**Volume per atom, band gap and density of crystals that contain phosphorus, as calculated**

For 8 crystals that contain phosphorus we calculated the volume per atom, band gap and density with HISS in the unnamed code, and the table collects the results. The column with the mean atomic mass needs no calculation at all. You can read it off the formula.

```
crystal	structure	volume per atom (Å³)	mean atomic mass (u)	band gap (eV)	density (g/cm³)
CdGeP2	I-42d	22.091	62	2.25	4.64
Al2AsP	P-4m2	21.448	40	2.20	3.09
Al2Ga4Sb3P3	P3m1	24.208	66	0.52	4.52
Ga4Sb3P	P-43m	26.027	84	0.80	5.38
Ga6SbAs4P	P3m1	22.947	73	0.75	5.25
ZnGeP2	I-42d	19.750	50	2.22	4.20
ZnGeSbP	I2_12_12_1	23.672	73	1.10	5.10
MoP	WC type	13.898	63	0.00	7.58
```

Of all the crystals here, Ga4Sb3P has the largest volume per atom, at 26.027 Å³, and MoP has the smallest, at 13.898 Å³. If you sort by mean atomic mass, the volume per atom tends to climb along with it. It is a tendency, not a strict rule. Not every pair fits. For MoP the mean atomic mass is 63 u and for Al2AsP it is 40 u, so MoP is ahead there. Its volume per atom, however, is smaller: 13.898 Å³ for MoP, 21.448 Å³ for Al2AsP.